**Yttrium-doped crystals that contain sulfur compared by change in volume per atom and gap between filled and empty levels**

The following values of the change in volume per atom and gap between filled and empty levels refer to 6 yttrium-doped crystals that contain sulfur and were obtained from PBEsol calculations performed with the unnamed code.

| crystal | crystal structure | defect | change in volume (%) | gap between filled and empty levels (eV) |
|---|---|---|---|---|
| Ce2ZrS6 | P-3m1 | Y-doped, cell of 36 atoms | -0.28 | 0.0 |
| CaSO4 | Cmcm | Y-doped, cell of 48 atoms | 0.41 | 0.0 |
| CaHgSO | P6_3mc | Y-doped, +1.6% biaxial strain in the (0001) plane, cell of 32 atoms | 0.29 | 0.0 |
| In2S3 | R-3c | Y-doped, cell of 30 atoms | 1.13 | 0.7 |
| Sc2S3 | Fddd | Y-doped, cell of 40 atoms | 1.25 | 0.8 |
| RbLaS2 | R-3m | Y-doped, cell of 28 atoms | -1.58 | 2.5 |

The values of the change in volume per atom and of the gap between filled and empty levels appear largely unrelated in the present selection.